Distance to the site's neighbours and change in volume per atom of point defects in crystals that contain titanium

For this part of the report we calculated the distance to the site's neighbours and change in volume per atom of 9 point defects in crystals that contain titanium using PET-OMat-S+D3(BJ) in UPET 0.3.1, and the results are collected in the table.

| crystal | crystal structure | defect | mean distance to neighbours (Å) | change in volume (%) |
|---|---|---|---|---|
| ZrTiSeS3 | P3m1 | Cl-doped, cell of 24 atoms | 2.571 | -0.297 |
| TiO2 | I4_1/amd | Br-doped, cell of 30 atoms | 2.480 | 4.479 |
| PbTiO3 | P4mm | Pt-doped, cell of 30 atoms | 2.453 | 1.537 |
| ZrTiPb2O6 | I4mm | 12.5% Bi | 2.308 | -0.151 |
| HfTiO4 | P-42_1m | Zr-doped, cell of 24 atoms | 2.089 | 2.609 |
| HfTi3O8 | P2/m | 12.5% N | 2.086 | 1.601 |
| BaSrTi2O6 | P4mm | 16.7% N | 1.961 | 1.073 |
| BaTiO3 | R3m | V-doped, cell of 35 atoms | 1.898 | -0.582 |
| TiSi2O6 | C222 | 16.7% N | 1.681 | 0.935 |

The change in volume per atom and the distance to the site's neighbours do not seem to be connected in any clear way here. Of all the crystals in the table, Br-doped TiO2 has the largest change in volume per atom (4.479 %) and V-doped BaTiO3 the smallest (-0.582 %).